Calculated transverse speed of sound and elastic constant C44 for a set of crystals that contain oxygen

For 13 crystals that contain oxygen, the transverse speed of sound and elastic constant C44 given below were computed with MACE at the MACE-MPA-0 level.

| crystal | structure | transverse speed of sound (km/s) | C44 (GPa) |
|---|---|---|---|
| Al2CO | P-4m2 | 5.545 | 114 |
| AlInO3 | R3m | 3.860 | 103 |
| Al3BiO6 | R3 | 3.667 | 70 |
| NaNbO3 | cubic perovskite | 4.709 | 68 |
| K2La2Si3O10 | I4/mmm | 3.869 | 55 |
| TiO2 | I4_1/amd | 3.857 | 53 |
| AlIn3Cd2O8 | R-3m | 2.785 | 45 |
| Zr2FeCuO6 | R3 | 3.018 | 42 |
| Hf2FeCuO6 | R3 | 2.352 | 31 |
| KSbO2 | R-3m | 2.645 | 27 |
| ZrCdO3 | cubic perovskite | 2.780 | 25 |
| Ba2CrSi2O8 | P4bm | 2.795 | 21 |
| Na4RhO4 | I4/m | 2.397 | 13 |

- The elastic constant C44 ranges from 13 GPa for Na4RhO4 to 114 GPa for Al2CO.
- With some exceptions, the crystals with a higher transverse speed of sound also show a higher elastic constant C44.
- One departure from the trend concerns Ba2CrSi2O8 and Hf2FeCuO6: the transverse speed of sound of Ba2CrSi2O8 is higher (2.795 km/s versus 2.352 km/s), yet its elastic constant C44 (21 GPa) is lower than that of Hf2FeCuO6 (31 GPa).
- With transverse speed of sound values of 3.860 km/s and 3.857 km/s, AlInO3 and TiO2 are nearly matched, yet their elastic constant C44 is 103 GPa and 53 GPa, respectively.